**Films with (100) faces: electron affinity and surface energy**

This table collects calculated electron affinity and surface energy for 12 films with (100) faces. The calculations were carried out in Quantum ESPRESSO 7.5 with PBEsol.

```json
[
  {"crystal": "ZrTiO4(100)", "crystal structure": "C2/m", "film": "15.2 Å", "electron affinity (eV)": 4.073, "surface energy (J/m²)": 1.192},
  {"crystal": "Sr2ZrHfO6(100)", "crystal structure": "I4/m", "film": "5.7 Å", "electron affinity (eV)": 1.649, "surface energy (J/m²)": 1.110},
  {"crystal": "Ga3In2As5(100)", "crystal structure": "C2", "film": "9.2 Å", "electron affinity (eV)": 3.996, "surface energy (J/m²)": 0.793},
  {"crystal": "Al2Ga2InAs5(100)", "crystal structure": "I-4m2", "film": "6.1 Å", "electron affinity (eV)": 4.943, "surface energy (J/m²)": 0.737},
  {"crystal": "AlGa2In2As5(100)", "crystal structure": "Imm2", "film": "6.2 Å", "electron affinity (eV)": 4.859, "surface energy (J/m²)": 0.682},
  {"crystal": "AlInAs2(100)", "crystal structure": "Pmn2_1", "film": "8.3 Å", "electron affinity (eV)": 4.045, "surface energy (J/m²)": 0.638},
  {"crystal": "GaIn2As3(100)", "crystal structure": "I-4m2", "film": "8.4 Å", "electron affinity (eV)": 4.050, "surface energy (J/m²)": 0.567},
  {"crystal": "Cd5Se4S(100)", "crystal structure": "Immm", "film": "7.9 Å", "electron affinity (eV)": 5.022, "surface energy (J/m²)": 0.540},
  {"crystal": "NaLaCd4P4(100)", "crystal structure": "P2/m", "film": "14.0 Å", "electron affinity (eV)": 3.421, "surface energy (J/m²)": 0.536},
  {"crystal": "Rb5Sr2Bi3(100)", "crystal structure": "I4/mmm", "film": "11.7 Å", "electron affinity (eV)": 2.469, "surface energy (J/m²)": 0.294},
  {"crystal": "Ag2GeS3(100)", "crystal structure": "Cmc2_1", "film": "11.7 Å", "electron affinity (eV)": 4.548, "surface energy (J/m²)": 0.169},
  {"crystal": "Cu2AgCl3(100)", "crystal structure": "I-4m2", "film": "7.5 Å", "electron affinity (eV)": 4.344, "surface energy (J/m²)": 0.029}
]
```

The electron affinity ranges from 1.649 eV for Sr2ZrHfO6(100) up to 5.022 eV for Cd5Se4S(100). The electron affinity and the surface energy do not appear to be related in any obvious way here.

Taking the 3 crystals that contain aluminium on their own gives a mean electron affinity of 4.616 eV, while the rest of the table averages 3.730 eV. ZrTiO4(100) (electron affinity 4.073 eV) and AlInAs2(100) (electron affinity 4.045 eV) are nearly identical in electron affinity but not in surface energy, which is 1.192 J/m² and 0.638 J/m² respectively.